Here we have 10 crystals of space group P-6m2, and for each one the table lists the elastic constant C11, elastic constant C33 and maximum zone-centre phonon frequency without LO shift, all calculated with MACE-MPA-0 in MACE 0.3.16.

| crystal | C11 (GPa) | C33 (GPa) | max. phonon at Γ, no LO shift (cm⁻¹) |
|---|---|---|---|
| SiGe | 146.10 | 175.1 | 393.72 |
| Sc2InP3 | 160.24 | 159.0 | 305.76 |
| Mn6PtIr | 283.92 | 257.1 | 206.30 |
| VMoP2 | 279.04 | 147.5 | 393.93 |
| ScAl2Sb3 | 68.53 | 94.9 | 238.51 |
| In4Ni7Au | 125.33 | 237.8 | 227.39 |
| TaNb3N4 | 612.47 | 561.2 | 623.69 |
| TaNb2MoP4 | 327.08 | 424.0 | 287.24 |
| CuRu5 | 529.83 | 458.9 | 224.21 |
| Ir4SiGe | 351.79 | 391.8 | 280.63 |

Of all the crystals here, TaNb3N4 gives the highest maximum zone-centre phonon frequency without LO shift, 623.69 cm⁻¹, and Mn6PtIr the lowest maximum zone-centre phonon frequency without LO shift, 206.30 cm⁻¹. Knowing the elastic constant C11 of one of these crystals wouldn't let us guess its maximum zone-centre phonon frequency without LO shift with any confidence. Similar elastic constant C11 doesn't mean similar maximum zone-centre phonon frequency without LO shift, as Mn6PtIr (283.92 GPa) and VMoP2 (279.04 GPa) show with a maximum zone-centre phonon frequency without LO shift of 206.30 cm⁻¹ and 393.93 cm⁻¹ respectively.